**Results for crystals that contain gold: Fermi velocities**

I ran WC calculations in FLEUR MaX-R8.1 for 12 crystals that contain gold, and the table gives their Fermi velocities. The geometries come from a prior relaxation carried out with PBE. Mean atomic masses are taken from the formulas and are not calculated results.

| crystal | mean Fermi velocity (×10⁵ m/s) | mean atomic mass (u) |
|---|---|---|
| NiAuBi2 (P-3m1) | 6.03 | 168 |
| LiAu (CsCl type) | 10.95 | 102 |
| YVCoAu (Amm2) | 2.31 | 99 |
| AuHg2Bi (F-43m) | 7.67 | 202 |
| Au2BrCl (P4/mmm) | 2.39 | 127 |
| AuPt (WC type) | 6.65 | 196 |
| CoAu (P4/mmm) | 2.92 | 128 |
| In2Au (antifluorite) | 11.60 | 142 |
| CuAuSnBi (P3m1) | 7.73 | 147 |
| AgAu (R-3m) | 13.23 | 152 |
| Al2Au (antifluorite) | 10.94 | 84 |
| YAuTe2 (R3m) | 2.00 | 135 |

In this set, AgAu has the highest Fermi velocity and YAuTe2 the lowest Fermi velocity, with values of 13.23 ×10⁵ m/s and 2.00 ×10⁵ m/s. I see no clear connection between the Fermi velocity and the mean atomic mass of these crystals.